Values of band gap, density, volume per atom and formation energy for 10 crystals of four elements follow. They were calculated with HSE06 in the unnamed code.

| crystal | structure | band gap (eV) | density (g/cm³) | volume per atom (Å³) | formation energy (eV/atom) |
|---|---|---|---|---|---|
| Hf3TaSiC | Aem2 | 0.0 | 13.065 | 16.03 | -0.440 |
| Al3NiCuPt | Amm2 | 0.0 | 8.176 | 13.48 | -0.586 |
| Zr3TiNb2N6 | C2/m | 0.0 | 7.420 | 11.03 | -1.555 |
| Y2TaN3O | Immm | 1.2 | 7.339 | 13.47 | -1.821 |
| TiTaSi3Ge | C2 | 0.0 | 7.336 | 14.55 | -0.495 |
| Ba2ZnAsN | P2_1/m | 1.3 | 5.439 | 26.19 | -0.822 |
| Ti2SiGeO8 | I-4m2 | 4.4 | 4.497 | 9.98 | -2.591 |
| MgBeGe2As4 | I-4 | 1.3 | 4.479 | 22.16 | -0.264 |
| Y3Si5N9O | Pbcm | 3.8 | 4.278 | 11.84 | -1.659 |
| LiIn2AgS4 | I-4 | 2.4 | 4.116 | 23.84 | -0.822 |

The density hardly separates Ti2SiGeO8 (4.497 g/cm³) from MgBeGe2As4 (4.479 g/cm³), while the band gap does, at 4.4 eV and 1.3 eV. Crystals with a higher density mostly have a smaller band gap.

The trend does not hold for Ti2SiGeO8 and LiIn2AgS4. Ti2SiGeO8 has the higher density, 4.497 g/cm³ against 4.116 g/cm³, but its band gap is larger, 4.4 eV against 2.4 eV. For the 3 crystals that contain oxygen, the band gap averages 3.1 eV. The remaining crystals average 0.7 eV.